## Table of densities for crystals that contain indium

This table contains calculated densities for 8 crystals that contain indium. Method: r2SCAN. Code: VASP. The mean atomic mass is fixed by the formula and does not depend on the calculations.

| crystal | density (g/cm³) | mean atomic mass (u) |
|---|---|---|
| La3Ga2InPt3 (Amm2) | 10.298 | 140 |
| Ti3InN (Pm-3m) | 6.159 | 54 |
| Al2GaIn5Se8 (C2) | 5.138 | 83 |
| AlGa4In3Sb8 (Pm) | 5.382 | 102 |
| Al3InN4 (Pm) | 4.511 | 31 |
| Sc2GaInCd2C4 (I-42m) | 5.576 | 55 |
| InPd6Pb (P4/mmm) | 12.072 | 120 |
| InPtSn (half-Heusler) | 10.714 | 143 |

The density is highest for InPd6Pb and lowest for Al3InN4, at 12.072 g/cm³ and 4.511 g/cm³ respectively. Crystals with a higher mean atomic mass tend to have a higher density.

An exception is Al2GaIn5Se8: its mean atomic mass is higher than that of Ti3InN (83 u against 54 u), yet its density is lower (5.138 g/cm³ against 6.159 g/cm³). Although its atoms are heavier, Al2GaIn5Se8 is less dense than Ti3InN. The reason is the volume per atom, which is 26.856 Å³ for Al2GaIn5Se8 and 14.691 Å³ for Ti3InN. For the 3 members that contain aluminium, the mean density is 5.010 g/cm³. For all other members it is 8.964 g/cm³.